Elastic constant C11 and bulk modulus for a set of crystals that contain zirconium

The table below lists the elastic constant C11 and bulk modulus of 10 crystals that contain zirconium, calculated with HSE06 in the unnamed plane-wave code. The mean atomic mass listed in the table is not a calculated result. It follows directly from the chemical formula.

| crystal | structure | C11 (GPa) | mean atomic mass (u) | bulk modulus (GPa) |
|---|---|---|---|---|
| ZrMnIrGe | F-43m | 351.1 | 102.8 | 213.9 |
| ZrHf3N4 | P4/mmm | 477.6 | 85.3 | 282.5 |
| ZrTiAg | P4/nmm | 148.8 | 82.3 | 113.7 |
| Zr3Al3Cu2Pt | P-62m | 228.5 | 75.2 | 139.8 |
| ZrTaC2 | P-3m1 | 571.2 | 74.0 | 291.1 |
| ZrCoGe2 | P4/nmm | 253.4 | 73.9 | 141.2 |
| Zr3Al3Cu2Rh | P-62m | 213.6 | 65.0 | 135.7 |
| ZrHfAl4 | F-43m | 270.8 | 62.9 | 123.2 |
| ZrC | rock salt | 496.7 | 51.6 | 238.3 |
| ZrZnN2 | P3m1 | 372.5 | 46.2 | 195.0 |

There is a general tendency for the elastic constant C11 to be higher in crystals whose bulk modulus is higher. Zr3Al3Cu2Pt and ZrHfAl4 run against this tendency. Zr3Al3Cu2Pt has the higher bulk modulus of the two (139.8 GPa against 123.2 GPa), yet its elastic constant C11 is lower (228.5 GPa against 270.8 GPa).

The calculations say nothing about whether all of these crystals can be made. Some of them have not been made and exist only as proposals.